Calculated mean nearest-neighbour distance and surface energy for films that contain palladium

We calculate the mean nearest-neighbour distance and surface energy of 13 films that contain palladium with EAM, using LAMMPS 22 Jul 2025, and collect the results below.

```
crystal         crystal structure    film  mean nearest-neighbour distance (Å)  surface energy (J/m²)
Ag3Pd(111)             Cu3Au type  11.8 Å                                 2.80                   1.03
AgAu2Pd(11-20)              P-6m2   5.8 Å                                 2.70                   1.26
Fe2CoPd(110)               P4/mmm   5.8 Å                                 2.47                   1.74
Pd2Pt(0001)                 P-3m1  13.5 Å                                 2.74                   1.23
FeCoPd(110)                  I4mm   9.7 Å                                 2.50                   1.80
AgAu3Pd2(100)                C2/m   9.3 Å                                 2.76                   1.10
Co4Pd(010)                   Immm   3.5 Å                                 2.50                   2.04
PdPt(101)                  P4/mmm  11.2 Å                                 2.68                   1.90
Pd3Pt2(100)                  C2/m  12.1 Å                                 2.68                   1.99
Au2Pd(001)                 I4/mmm  12.1 Å                                 2.78                   1.11
Fe3Co2Pd(100)                Cmmm   4.0 Å                                 2.45                   1.67
AuPd(100)                  P4/nmm   7.2 Å                                 2.70                   1.43
Ag2Pd(001)                   Immm   4.3 Å                                 2.76                   1.16
```

At 2.80 Å, the mean nearest-neighbour distance of Ag3Pd(111) is the largest in the set. Fe3Co2Pd(100) has the smallest, 2.45 Å. Crystals with a larger mean nearest-neighbour distance mostly have a lower surface energy. One exception is Pd3Pt2(100) compared with Fe3Co2Pd(100). Its mean nearest-neighbour distance is larger (2.68 Å against 2.45 Å), while its surface energy is higher (1.99 J/m² against 1.67 J/m²).